**Calculation of mean nearest-neighbour distance and minimum direct gap for crystals that contain oxygen**

Below, 11 crystals that contain oxygen are listed together with their mean nearest-neighbour distance and minimum direct gap, which were obtained from r2SCAN+D3(BJ) calculations in the unnamed plane-wave code. The mean atomic mass in the table is not a result of the calculations but follows from the formula.

| crystal | structure | mean atomic mass (u) | mean nearest-neighbour distance (Å) | minimum direct gap (eV) |
|---|---|---|---|---|
| H4CN2O | P2_1/c | 7.5 | 1.09 | 5.27 |
| Y2O3 | Ia-3 | 45.2 | 2.25 | 4.73 |
| LaGaO3 | R-3c | 51.3 | 2.06 | 4.70 |
| Ca2TiSiO6 | Fm-3m | 25.2 | 1.95 | 2.91 |
| Li4TaNb2BiO12 | R3 | 39.8 | 1.94 | 2.63 |
| WSiO5 | I4mm | 41.7 | 1.71 | 2.12 |
| SnO | Cmce | 67.4 | 2.14 | 2.09 |
| BaCu2O2 | I4_1/amd | 59.3 | 1.98 | 1.59 |
| Cd5S4O | I-4m2 | 70.6 | 2.44 | 1.21 |
| H3Se2C4NO | P-1 | 21.7 | 1.32 | 0.88 |
| SbBr3O | C2/m | 75.5 | 2.40 | 0.31 |

Crystals with a larger mean nearest-neighbour distance tend to have a higher mean atomic mass as well. One exception is given by Y2O3, whose mean nearest-neighbour distance (2.25 Å) is larger than that of BaCu2O2 (1.98 Å) while its mean atomic mass (45.2 u) is lower than that of BaCu2O2 (59.3 u). A further exception is found for Ca2TiSiO6 and WSiO5: the mean nearest-neighbour distance of Ca2TiSiO6 is larger (1.95 Å against 1.71 Å), yet its mean atomic mass is lower (25.2 u against 41.7 u). Of all entries, Cd5S4O has the largest mean nearest-neighbour distance, at 2.44 Å, while H4CN2O has the smallest, at 1.09 Å.